I ran LDA calculations in Quantum ESPRESSO 7.5 for 11 crystals of four elements, and the table gives the minimum direct gap, volume per atom and formation energy that came out of them. The volumes here come from LDA, which usually makes them slightly smaller than measured and the densities slightly too high.

| crystal | structure | minimum direct gap (eV) | volume per atom (Å³) | formation energy (eV/atom) |
|---|---|---|---|---|
| ScGa2InO6 | R3 | 3.22 | 10.49 | -2.5252 |
| Sr2HfTiO6 | P4/m | 2.70 | 12.34 | -3.6519 |
| HfTiPb2O6 | Fm-3m | 2.47 | 12.62 | -2.7506 |
| Y2ScInN4 | R-3m | 1.37 | 12.73 | -1.6071 |
| Ba2TiSnO6 | P4/mmm | 2.10 | 13.00 | -3.0411 |
| KLaHf2O6 | P4/mmm | 3.64 | 13.34 | -3.6628 |
| Cs2CdSe2O6 | R-3m | 4.08 | 17.38 | -1.5426 |
| Al2GaAsP2 | P3m1 | 1.65 | 20.68 | -0.4973 |
| Cd4SnSeS4 | I-4m2 | 0.76 | 25.89 | -0.5243 |
| CdCu2SiTe4 | I-42m | 0.37 | 26.66 | -0.0997 |
| Pb3TeSeS | P3m1 | 0.24 | 28.12 | -0.4920 |

As a tendency, the formation energy and the volume per atom rise together in this table. The tendency does not hold for ScGa2InO6 and KLaHf2O6. The formation energy of ScGa2InO6 is -2.5252 eV/atom and that of KLaHf2O6 is -3.6628 eV/atom, but the volume per atom of ScGa2InO6, 10.49 Å³, is smaller than the 13.34 Å³ of KLaHf2O6. The mean volume per atom is 13.20 Å³ for the 6 crystals that contain oxygen and 22.82 Å³ for all other crystals here.